Each of the 11 crystals of two elements in the table was calculated with PBEsol in Quantum ESPRESSO 7.5, and the columns give the resulting density of states near the Fermi level, volume per atom and density.

| crystal | DOS within 0.2 eV of the Fermi level (states/eV per atom) | volume per atom (Å³) | density (g/cm³) |
|---|---|---|---|
| TiMo2 (P2_1/m) | 0.88 | 15.4 | 8.6 |
| BiSb (zinc blende) | 0.51 | 43.5 | 6.3 |
| MgZn2 (C2/c) | 0.25 | 16.0 | 5.4 |
| Au2I3 (R-3c) | 0.82 | 30.0 | 8.6 |
| V3Pd (Cu3Au type) | 1.61 | 13.5 | 8.0 |
| Li5In4 (P-3m1) | 0.16 | 18.7 | 4.9 |
| Nb6W (Fmmm) | 1.19 | 17.2 | 10.2 |
| TiGe2 (Fddd) | 0.36 | 15.5 | 6.9 |
| Al3Ni (Cu3Au type) | 0.46 | 13.8 | 4.2 |
| CuPt7 (Fm-3m) | 1.18 | 14.6 | 20.3 |
| Ta4V (Fmmm) | 1.35 | 16.8 | 15.3 |

The highest density of states near the Fermi level in the table belongs to V3Pd (1.61 states/eV per atom), the lowest to Li5In4 (0.16 states/eV per atom). The density generally follows the density of states near the Fermi level: a higher density of states near the Fermi level mostly comes with a higher density. Against this tendency, V3Pd combines a higher density of states near the Fermi level than CuPt7 (1.61 states/eV per atom against 1.18 states/eV per atom) with a density that is lower (8.0 g/cm³ against 20.3 g/cm³). With 1.19 states/eV per atom and 1.18 states/eV per atom, the density of states near the Fermi level of Nb6W and CuPt7 is almost equal. Their density differs clearly, 10.2 g/cm³ for Nb6W and 20.3 g/cm³ for CuPt7.